This table covers 7 crystals that contain tantalum. It gives their density and mean nearest-neighbour distance, calculated with MACE-MPA-0. The program was MACE. The mass column needs no calculation. The formula fixes it.

```
crystal	mean atomic mass (u)	density (g/cm³)	mean nearest-neighbour distance (Å)
Ta2Fe2BiSb (P-4m2)	134.1	12.742	2.5667
Ta2Al (P4_2/mnm)	129.6	12.540	2.6652
TaVN2 (P-6m2)	65.0	10.851	2.1416
TaVCN (R3m)	64.5	10.648	2.1111
TaVO4 (Cmmm)	49.3	7.090	2.0017
Ta2NbAsO10 (Pm)	49.3	5.914	1.8773
Na2TaNbO6 (P4mm)	41.6	5.353	2.0642
```

The mean nearest-neighbour distance is largest for Ta2Al, 2.6652 Å, and smallest for Ta2NbAsO10, 1.8773 Å. The mean nearest-neighbour distance and the density tend to rise together. A larger mean nearest-neighbour distance usually comes with a higher density. Compare Ta2Al and Ta2Fe2BiSb. The mean nearest-neighbour distance of Ta2Al is larger: 2.6652 Å against 2.5667 Å. But its density is lower: 12.540 g/cm³ against 12.742 g/cm³.

Some of these crystals exist only as calculations. Whether all of them can be made is not shown here.